Computed mean nearest-neighbour distance and density for crystals of space group R-3m

For 10 crystals of space group R-3m, we calculated the mean nearest-neighbour distance and density. The calculations used PET-OMat-S and were carried out in UPET 0.3.1. The mean atomic mass is not a computed result. It follows directly from each formula.

| crystal | mean nearest-neighbour distance (Å) | mean atomic mass (u) | density (g/cm³) |
|---|---|---|---|
| CoMo3 | 2.67 | 86.7 | 9.79 |
| In6AgAu | 2.96 | 124.2 | 7.74 |
| TlBiSe2 | 3.07 | 142.8 | 7.72 |
| Ba2SeS | 3.27 | 96.4 | 4.51 |
| Zr3PtS8 | 2.50 | 60.4 | 4.43 |
| Al2CoCu3 | 2.39 | 50.6 | 5.65 |
| BaCN2 | 1.64 | 44.3 | 3.50 |
| LiCrO2 | 2.06 | 22.7 | 4.11 |
| RhRu3 | 2.68 | 101.5 | 12.16 |
| KYO2 | 2.44 | 40.0 | 4.05 |

The mean nearest-neighbour distance spans a range from 1.64 Å for BaCN2 to 3.27 Å for Ba2SeS. The mean nearest-neighbour distance and the mean atomic mass mostly move together. A larger mean nearest-neighbour distance usually comes with a higher mean atomic mass. Compare Ba2SeS with In6AgAu. The mean nearest-neighbour distance is 3.27 Å for Ba2SeS and 2.96 Å for In6AgAu. The mean atomic mass is 96.4 u for Ba2SeS and 124.2 u for In6AgAu. So Ba2SeS has the larger mean nearest-neighbour distance but the lower mean atomic mass.